With PET-OMat-S in UPET, we calculate the density, formation energy and mean nearest-neighbour distance of 10 crystals that contain gallium and list them below.

| crystal | density (g/cm³) | formation energy (eV/atom) | mean nearest-neighbour distance (Å) |
|---|---|---|---|
| Sc4GaN5 (C2/m) | 4.72 | -1.5577 | 2.221 |
| Al2GaN3 (P6_3mc) | 4.17 | -1.1442 | 1.915 |
| Al4GaBN6 (Cm) | 3.76 | -1.1146 | 1.796 |
| Y2Sc2Ga2InN7 (Imm2) | 6.00 | -0.9717 | 2.224 |
| Al2GaPd2Pt (Cmmm) | 9.94 | -0.7660 | 2.656 |
| Ga2TeSe2 (P1) | 4.92 | -0.4911 | 2.464 |
| GaIn3BiAs3 (Amm2) | 5.73 | -0.1110 | 2.676 |
| GaInN2 (P-6m2) | 6.50 | 0.0640 | 2.083 |
| GaNi4Sn2Sb (I4/mmm) | 7.97 | 0.0701 | 2.519 |
| Y2GaBBi4 (P3m1) | 6.59 | 0.2160 | 2.751 |

We find the largest mean nearest-neighbour distance for Y2GaBBi4, at 2.751 Å, and the smallest mean nearest-neighbour distance for Al4GaBN6, at 1.796 Å. On the whole, the crystals with the higher density also have the larger mean nearest-neighbour distance. GaInN2 and Ga2TeSe2 break the tendency. The density is higher for GaInN2 (6.50 g/cm³, against 4.92 g/cm³), while the mean nearest-neighbour distance is smaller for GaInN2 (2.083 Å, against 2.464 Å).